Table of density and volume per atom for crystals that contain selenium

The density and volume per atom in this table come from PBE calculations in VASP 6.6.1 and cover 15 crystals that contain selenium. Mean atomic masses are not from the calculations but from the formulas.

| crystal | structure | density (g/cm³) | mean atomic mass (u) | volume per atom (Å³) |
|---|---|---|---|---|
| B2Se | P4/mmm | 3.685 | 34 | 15.11 |
| BeSe | rock salt | 4.908 | 44 | 14.88 |
| Be4TeSe3 | R3m | 4.434 | 50 | 18.75 |
| ZnBe3Se4 | Pmm2 | 4.498 | 51 | 18.84 |
| ZnBeSe | P3m1 | 4.856 | 51 | 17.48 |
| LiSe4 | P4/mmm | 4.133 | 65 | 25.94 |
| Zn3Se2 | R-3m | 6.040 | 71 | 19.47 |
| ScSnSe3 | cubic perovskite | 4.822 | 80 | 27.59 |
| Sn3SeS2 | I4/mmm | 5.314 | 83 | 26.00 |
| InSe2 | cubic Laves | 5.939 | 91 | 25.42 |
| SbSe2 | F-43m | 5.777 | 93 | 26.80 |
| Nb2PtSe5 | P3m1 | 6.687 | 97 | 24.08 |
| EuSe2 | fluorite | 6.005 | 103 | 28.56 |
| Sn2Se | P4/nmm | 6.250 | 105 | 28.02 |
| InWSe3 | cubic perovskite | 7.055 | 107 | 25.21 |

Of all entries, EuSe2 has the largest volume per atom, at 28.56 Å³, and BeSe has the smallest, at 14.88 Å³. Crystals with a higher mean atomic mass mostly have a larger volume per atom as well, though not in every case. One exception is InWSe3: its mean atomic mass is higher than that of ScSnSe3 (107 u against 80 u), yet its volume per atom is smaller (25.21 Å³ against 27.59 Å³). Averaged over the 4 crystals that contain beryllium, the volume per atom is 17.49 Å³, against 24.75 Å³ for the rest.

With PBE, volumes usually come out slightly too large, which makes the densities slightly too low.